### Arsenic-doped crystals that contain tin, change in volume per atom, density of states near the Fermi level and distance to the site's neighbours

The table below lists change in volume per atom, density of states near the Fermi level and distance to the site's neighbours for 9 arsenic-doped crystals that contain tin, all calculated with r2SCAN in the unnamed plane-wave code.

| crystal | crystal structure | defect | change in volume (%) | DOS within 0.4 eV of the Fermi level (states/eV per atom) | mean distance to neighbours (Å) |
|---|---|---|---|---|---|
| Ba5Ga5Sn | P-6m2 | As-doped, cell of 44 atoms | -1.24 | 0.302 | 3.398 |
| CuAg11Sn4 | Fmm2 | As-doped, cell of 32 atoms | -0.74 | 0.255 | 2.954 |
| CuAu3Sn4 | P-3m1 | As-doped, cell of 32 atoms | -0.72 | 0.331 | 2.737 |
| GeSn4 | C2/m | As-doped, cell of 30 atoms | -0.54 | 0.131 | 2.723 |
| Si7Sn | P3m1 | As-doped, cell of 32 atoms | 0.36 | 0.123 | 2.464 |
| Sn4TeSe2S5 | Cm | As-doped, cell of 24 atoms | 0.64 | 0.162 | 2.732 |
| Ge2Sn3 | R-3m | As-doped, cell of 30 atoms | 0.67 | 0.181 | 2.689 |
| Ge3Sn5 | P-43m | As-doped, cell of 32 atoms | 0.89 | 0.117 | 2.736 |
| La3SnO3 | C2/m | As-doped, cell of 28 atoms | 3.62 | 0.192 | 2.872 |

There is a general tendency for a larger distance to the site's neighbours to come with a higher density of states near the Fermi level. As-doped Ge3Sn5 and As-doped Ge2Sn3 don't fit this. The distance to the site's neighbours of As-doped Ge3Sn5 is larger (2.736 Å vs. 2.689 Å), but its density of states near the Fermi level of 0.117 states/eV per atom is lower than the 0.181 states/eV per atom of As-doped Ge2Sn3.